# Mean nearest-neighbour distance and density across crystals of space group P6_3mc

Using Quantum ESPRESSO at the PBEsol level, we have calculated the mean nearest-neighbour distance and density of 10 crystals of space group P6_3mc, and the table below sets them side by side.

```
crystal    mean nearest-neighbour distance (Å)  density (g/cm³)
ZrSiO4                                  1.6805            2.172
Zn2CdO3                                 1.9928            6.136
Ga3As2P                                 2.4021            4.954
Al3As2P                                 2.4121            3.287
In3As2P                                 2.5901            5.337
ZnTlGe                                  2.6004            7.815
ZnTe                                    2.6263            5.736
Na6ZnSe3S                               2.6449            3.044
LaAuGe                                  2.7791            9.843
KMgSb                                   3.0273            2.675
```

Comparing the mean nearest-neighbour distance with the density, we find no clear pattern connecting the two for these crystals. In the series Al3As2P 2.4121 Å, Ga3As2P 2.4021 Å, In3As2P 2.5901 Å, only one element changes, moving down a group of the periodic table, yet the mean nearest-neighbour distance neither rises nor falls all the way.